Table of mean nearest-neighbour distance, maximum zone-centre phonon frequency without LO shift and minimum optical phonon frequency for crystals that contain selenium

This table gives the mean nearest-neighbour distance, maximum zone-centre phonon frequency without LO shift and minimum optical phonon frequency of 7 crystals that contain selenium, as obtained from r2SCAN+rVV10 calculations carried out in VASP.

| crystal | structure | mean nearest-neighbour distance (Å) | max. phonon at Γ, no LO shift (cm⁻¹) | min. optical phonon at Γ (cm⁻¹) |
|---|---|---|---|---|
| PbSe | Cmcm | 2.814 | 143.1 | 21 |
| SnSe | Cmcm | 2.708 | 171.0 | −63 |
| InSe | C2/m | 2.680 | 220.4 | 61 |
| HfSiSe | P4/nmm | 2.670 | 341.9 | 96 |
| HfSeS | P2_1/m | 2.575 | 314.2 | 59 |
| HfPtSe2S2 | P2/m | 2.484 | 328.2 | −74 |
| Al4Se3S | P3m1 | 2.412 | 474.4 | 24 |

The mean nearest-neighbour distance ranges from 2.412 Å for Al4Se3S to 2.814 Å for PbSe. In most cases, a higher maximum zone-centre phonon frequency without LO shift goes together with a smaller mean nearest-neighbour distance. A comparison of HfSiSe with HfSeS runs against this tendency: HfSiSe has a higher maximum zone-centre phonon frequency without LO shift (341.9 cm⁻¹ against 314.2 cm⁻¹), and yet its mean nearest-neighbour distance, 2.670 Å, is larger than the 2.575 Å of HfSeS.

When reading the phonon frequencies, treat any negative value as an imaginary frequency. A structure that shows one is not stable in this form.